Computed distance to the site's neighbours and maximum gap near the Fermi level for point defects in crystals that contain tellurium

Below are 8 point defects in crystals that contain tellurium with their distance to the site's neighbours and maximum gap near the Fermi level, each calculated with HSE06 using VASP 6.6.1.

| crystal | crystal structure | defect | mean distance to neighbours (Å) | max. gap near the Fermi level (eV) |
|---|---|---|---|---|
| GaCuTe2 | I-42d | Zn-doped, cell of 40 atoms | 2.67 | 1.174 |
| MgHgTe2 | I-42d | Cl-doped, cell of 40 atoms | 3.12 | 1.540 |
| Ge2TeSe | – | 25% Br, sheet | 2.98 | 0.593 |
| VAg3Te4 | P-43m | Na-doped, cell of 32 atoms | 2.96 | 1.305 |
| Mg2AlAgTe4 | I-42m | S-doped, cell of 40 atoms | 2.49 | 2.651 |
| MgCu2GeTe4 | I-42m | 25% As | 2.44 | 0.711 |
| Ga2Te5 | I4/m | 25% Zn | 2.67 | 1.325 |
| MgTe | wurtzite | 12.5% Be | 2.52 | 3.146 |

The maximum gap near the Fermi level and the distance to the site's neighbours show no clear relation in this table. The table places Cl-doped MgHgTe2 at the top in distance to the site's neighbours with 3.12 Å and MgCu2GeTe4 with 25% As at the bottom with 2.44 Å.